Crystals that contain lead and their density and volume per atom

Below are the density and volume per atom of 16 crystals that contain lead. All values come from rVV10 calculations run in VASP.

```
crystal     structure  density (g/cm³)  volume per atom (Å³)
YPbSbI2         P-6m2              4.4                  50.9
PbBiAsI2        P-6m2              5.4                  45.5
LuPbAsI2        P-6m2              5.4                  43.9
ScPbAsI2        P-6m2              4.7                  41.2
ZnPbTe2          P3m1              5.8                  37.6
PbSe             C2/m              7.3                  32.7
GeSnPb6Se8         Cm              6.8                  31.6
Pb2Te5SeC        P3m1              6.9                  30.4
YPbI2N          P-6m2              6.2                  30.1
GePbSe2        P4/mmm              6.6                  27.6
Ge3PbSe4           Pm              5.6                  27.4
SiPbP2            R3m              4.6                  26.7
CdPbO2           P4mm              7.8                  18.6
HgPb3O4        P4/mmm             10.3                  17.8
ZnPb3O4        P4/mmm              8.9                  17.5
V3Pb            Pm-3n              9.3                  16.1
```

In general, the density is lower where the volume per atom is larger, with some exceptions. The trend does not hold for PbSe and SiPbP2. Although PbSe has the larger volume per atom (32.7 Å³ against 26.7 Å³), its density is higher: 7.3 g/cm³ against 4.6 g/cm³. Although PbSe has the larger volume per atom, it is the denser of the two, because its atoms are heavier on average: 143 u against 74 u for SiPbP2. Density is mean atomic mass over volume per atom, so this accounts for the difference. Averaged over the 3 crystals that contain oxygen, the density is 9.0 g/cm³, compared with 6.1 g/cm³ for all others.